Calculation setup: RPBE, code SIESTA. The table gives mean nearest-neighbour distance and elastic constant C11 for 10 elemental crystals.

```
crystal  structure  mean nearest-neighbour distance (Å)  C11 (GPa)
Cu             fcc                               2.5972     146.75
Li             bcc                               2.9952      12.34
Sc             bcc                               3.2181      54.84
Nb             bcc                               2.8860     236.70
Si         diamond                               2.3837     150.95
C          diamond                               1.5593    1010.27
Ge         diamond                               2.5468      99.10
Ta             bcc                               2.8936     268.74
Sn         diamond                               2.9220      51.47
In             fcc                               3.4584      27.21
```

The highest elastic constant C11 in the table belongs to C (1010.27 GPa), the lowest to Li (12.34 GPa). Crystals with a larger mean nearest-neighbour distance tend to have a lower elastic constant C11, though not without exceptions. Compare Ta with Ge: mean nearest-neighbour distance 2.8936 Å against 2.5468 Å, so Ta has the larger mean nearest-neighbour distance. Its elastic constant C11, 268.74 GPa, is still higher than the 99.10 GPa of Ge.